Calculated maximum atomic spin moment and gap between filled and empty levels for point defects in crystals that contain indium

The table lists maximum atomic spin moment and gap between filled and empty levels for 14 point defects in crystals that contain indium. I calculated every value with mBJ, running VASP 6.6.1. Relaxation of the structures was done earlier, with PBEsol.

\begin{tabular}{lrrrr}
\hline
crystal & crystal structure & defect & max. spin moment of an atom (μB) & gap between filled and empty levels (eV) \\
\hline
Al2GaInSe6 & P1 & 16.7\% Ti & 0.814 & 1.1 \\
AlInO3 & R32 & In vacancy, cell of 39 atoms & 0.684 & 1.4 \\
Al3InO6 & Cm & 8.33\% N & 0.551 & 2.3 \\
Y3Al2InN6 & P31m & N interstitial, cell of 37 atoms & 0.419 & 1.2 \\
YAl2InN4 & P-42m & 25\% C & 0.403 & 1.7 \\
AlGa2InO6 & R3 & Pb-doped, cell of 40 atoms & 0.292 & 0.6 \\
Cs2InAgCl6 & Fm-3m & Ge-doped, cell of 40 atoms & 0.288 & 0.1 \\
ScIn3O6 & R3 & 16.7\% Cd & 0.232 & 0.0 \\
YScInN3 & Imm2 & Ba-doped, cell of 30 atoms & 0.211 & 0.0 \\
GaInP2 & R3m & Pb-doped, cell of 28 atoms & 0.167 & 0.1 \\
ScGa2InO6 & R3 & 25\% Zn & 0.148 & 0.0 \\
ScIn3N4 & Pm-3m & Hg-doped, cell of 32 atoms & 0.126 & 0.0 \\
AlInP2 & P-4m2 & In vacancy, cell of 31 atoms & 0.123 & 0.0 \\
In2CdSe4 & P-42m & Na-doped, +1\% biaxial strain in the (001) plane, cell of 28 atoms & 0.112 & 0.0 \\
\hline
\end{tabular}

Crystals with a larger gap between filled and empty levels mostly have a larger maximum atomic spin moment as well, though not in every case. Against this, YAl2InN4 with 25% C has a larger gap between filled and empty levels than Al2GaInSe6 with 16.7% Ti (1.7 eV against 1.1 eV), while its maximum atomic spin moment is smaller: 0.403 μB against 0.814 μB.